# Values of surface energy and density of states near the Fermi level in films that contain silicon

The table below lists the surface energy and density of states near the Fermi level of 11 films that contain silicon, all calculated with PBE in GPAW.

```
crystal,crystal structure,film,surface energy (J/m²),DOS within 0.2 eV of the Fermi level (states/eV per atom)
TiTaSiGe(100),Pmmn,7.2 Å,1.74,0.560
LaAu2Si2(100),I4/mmm,6.6 Å,1.08,0.523
CoNiSiGe(010),Pmc2_1,17.7 Å,1.90,0.377
Si3Ge4C(11-20),P3m1,5.7 Å,0.71,0.258
ZrHfSi2(010),Pmc2_1,10.6 Å,2.27,0.658
HfTiSi4(001),P2/c,6.1 Å,1.76,0.677
CaSi2(11-20),CdI2 type,9.7 Å,0.76,0.263
CaSi(001),Cmcm,15.6 Å,0.73,0.267
Si3Ge2C(100),I-4m2,7.3 Å,0.88,0.250
ZrVSi(001),P4/nmm,14.5 Å,2.01,0.904
TiNiSi(001),Pnma,14.1 Å,2.61,0.697
```

ZrVSi(001) has the highest density of states near the Fermi level in the table, at 0.904 states/eV per atom. The lowest density of states near the Fermi level belongs to Si3Ge2C(100), at 0.250 states/eV per atom. As a rough guide, the crystals whose surface energy is higher are mostly also the ones whose density of states near the Fermi level is higher.

The tendency does not hold for CoNiSiGe(010) and TiTaSiGe(100). Although CoNiSiGe(010) has a higher surface energy (1.90 J/m² against 1.74 J/m²), its density of states near the Fermi level (0.377 states/eV per atom) is lower than that of TiTaSiGe(100) (0.560 states/eV per atom). If you separate out the 4 crystals that contain germanium, their mean density of states near the Fermi level is 0.361 states/eV per atom, compared with 0.570 states/eV per atom for the rest.